## Computed lattice parameter a, minimum optical phonon frequency and maximum zone-centre phonon frequency without LO shift for crystals of space group P3m1 that contain bismuth

The table lists the lattice parameter a, minimum optical phonon frequency and maximum zone-centre phonon frequency without LO shift of 11 crystals of space group P3m1 that contain bismuth, all calculated with LDA in CP2K.

\begin{tabular}{lrrr}
\hline
crystal & a (Å) & min. optical phonon at Γ (cm⁻¹) & max. phonon at Γ, no LO shift (cm⁻¹) \\
\hline
Al2GaBiAs2 & 4.1269 & 41.68 & 366.4 \\
Al3BiSbAs & 4.2431 & 39.93 & 355.8 \\
Al2BiAs & 4.1943 & 30.45 & 354.3 \\
Al3Bi2As & 4.2839 & 34.05 & 351.7 \\
GaIn2BiP2 & 4.2222 & 35.74 & 346.1 \\
Al2InBiAs2 & 4.1928 & 27.11 & 336.6 \\
CdSiBi2 & 4.4913 & 20.69 & 309.1 \\
AlIn2Bi3 & 4.6089 & 23.58 & 281.4 \\
Ca2BiCl & 4.5796 & 83.41 & 247.7 \\
CuBiSbCl & 3.9765 & 26.58 & 211.5 \\
Bi2SbSe3 & 4.1439 & 21.14 & 186.6 \\
\hline
\end{tabular}

Of all entries, AlIn2Bi3 shows the largest lattice parameter a (4.6089 Å), while CuBiSbCl shows the smallest (3.9765 Å). Across the table, the maximum zone-centre phonon frequency without LO shift and the lattice parameter a appear unrelated. Averaged over the 3 crystals that contain antimony, the lattice parameter a comes to 4.1212 Å, compared with 4.3375 Å for the rest.